Computed formation energy, density and volume per atom across crystals of two elements

What follows is a table of formation energy, density and volume per atom for 18 crystals of two elements, computed with PBEsol in VASP.

| crystal | formation energy (eV/atom) | density (g/cm³) | volume per atom (Å³) |
|---|---|---|---|
| MoPb2 (P6_422) | 0.67 | 13.115 | 21.539 |
| NbMo (R-3m) | 0.27 | 9.357 | 16.757 |
| ZrTa (P-3m1) | 0.25 | 11.372 | 19.872 |
| AgPb3 (Fm-3m) | 0.15 | 11.376 | 26.619 |
| LuN2 (fluorite) | 0.10 | 9.038 | 12.431 |
| WMo (P2/m) | 0.00 | 14.948 | 15.540 |
| Sb2Te3 (Immm) | -0.01 | 6.797 | 30.602 |
| AlCu (Pmmn) | -0.15 | 5.683 | 13.225 |
| LiCd (R-3m) | -0.16 | 5.293 | 18.721 |
| In2Te5 (I4/m) | -0.20 | 6.197 | 33.212 |
| Nb3Ge (Cu3Au type) | -0.23 | 8.764 | 16.644 |
| CoSi2 (CdI2 type) | -0.29 | 5.337 | 11.938 |
| Pd3B (Pnma) | -0.29 | 11.041 | 12.411 |
| CdTe (P3_121) | -0.30 | 6.563 | 30.364 |
| CaGe2 (I4/mmm) | -0.36 | 4.811 | 21.325 |
| OsSi (P2_13) | -0.41 | 13.539 | 13.388 |
| NiSi (NiAs type) | -0.49 | 5.789 | 12.446 |
| PbS (NiAs type) | -0.49 | 7.630 | 26.034 |

In this table, formation energy and volume per atom don't appear to be related in any clear way. Of all entries, In2Te5 shows the largest volume per atom, 33.212 Å³, and CoSi2 the smallest, 11.938 Å³. Mean volume per atom: 31.393 Å³ for the 3 crystals that contain tellurium, 17.259 Å³ for all the others.